The work function and density of states near the Fermi level given here for 8 films with (10-10) faces are computed values. They come from r2SCAN+rVV10 calculations carried out with VASP 6.6.1. Structural relaxation was done separately, using PBE.

<table>
<tr><th>crystal</th><th>crystal structure</th><th>film</th><th>work function (eV)</th><th>DOS within 0.2 eV of the Fermi level (states/eV per atom)</th></tr>
<tr><td>Ir(10-10)</td><td>hcp</td><td>11.9 Å</td><td>5.6</td><td>1.366</td></tr>
<tr><td>NiAs(10-10)</td><td>NiAs type</td><td>9.5 Å</td><td>5.1</td><td>0.671</td></tr>
<tr><td>NiTe2(10-10)</td><td>CdI2 type</td><td>10.0 Å</td><td>4.9</td><td>0.496</td></tr>
<tr><td>MoN(10-10)</td><td>P6_3/mmc</td><td>12.4 Å</td><td>4.9</td><td>0.500</td></tr>
<tr><td>RuMoP(10-10)</td><td>P-62m</td><td>5.2 Å</td><td>4.2</td><td>1.134</td></tr>
<tr><td>Hf(10-10)</td><td>–</td><td>11 Å, Hf at the surface</td><td>4.0</td><td>1.290</td></tr>
<tr><td>ZrHf3(10-10)</td><td>–</td><td>11 Å, Zr at the surface</td><td>3.8</td><td>1.258</td></tr>
<tr><td>ScHf3(10-10)</td><td>–</td><td>11 Å, Sc at the surface</td><td>3.4</td><td>0.944</td></tr>
</table>

The density of states near the Fermi level of Ir(10-10) is the highest in this set, at 1.366 states/eV per atom. At the other end, NiTe2(10-10) has a density of states near the Fermi level of 0.496 states/eV per atom. No clear trend links the density of states near the Fermi level to the work function here. Of the crystals listed, 3 contain hafnium. These have a mean density of states near the Fermi level of 1.164 states/eV per atom, compared with 0.833 states/eV per atom for the remainder.